Calculated ionisation energy and band gap for films with (0001) faces

Using HSE06@PBE in GPAW 26.7.0, we computed the ionisation energy and band gap of 10 films with (0001) faces. The table summarizes these results. The geometries come from an earlier relaxation with PBEsol.

| crystal | crystal structure | film | ionisation energy (eV) | band gap (eV) |
|---|---|---|---|---|
| Y2O3(0001) | P-3m1 | 11.6 Å | 7.58 | 5.914 |
| SiO2(0001) | P3_121 | 5.5 Å | 9.65 | 5.321 |
| GeO2(0001) | P3_121 | 5.7 Å | 9.52 | 3.846 |
| Ga2Se3(0001) | P6_122 | 9.6 Å | 6.33 | 2.098 |
| GaInO3(0001) | R-3 | 18.8 Å | 7.48 | 3.311 |
| YIn3O6(0001) | – | 10 Å, Y at the surface | 4.94 | 3.312 |
| K3Sb(0001) | P6_3/mmc | 5.3 Å | 2.63 | 0.978 |
| Si3N4(0001) | P6_3/m | 5.8 Å | 7.07 | 3.728 |
| Bi2O3(0001) | R-3c | 6.9 Å | 4.94 | 3.238 |
| Al2O3(0001) | R-3c | 10.9 Å | 7.88 | 6.522 |

We observe a positive trend between the ionisation energy and the band gap. Exceptions may occur. SiO2(0001) and Al2O3(0001) run against this trend. SiO2(0001) has the higher ionisation energy (9.65 eV against 7.88 eV). Yet its band gap is smaller (5.321 eV against 6.522 eV). GeO2(0001) and Y2O3(0001) form one more exception. The higher ionisation energy belongs to GeO2(0001) (9.52 eV, compared with 7.58 eV for Y2O3(0001)). The band gap of GeO2(0001), at 3.846 eV, is smaller than the 5.914 eV found for Y2O3(0001).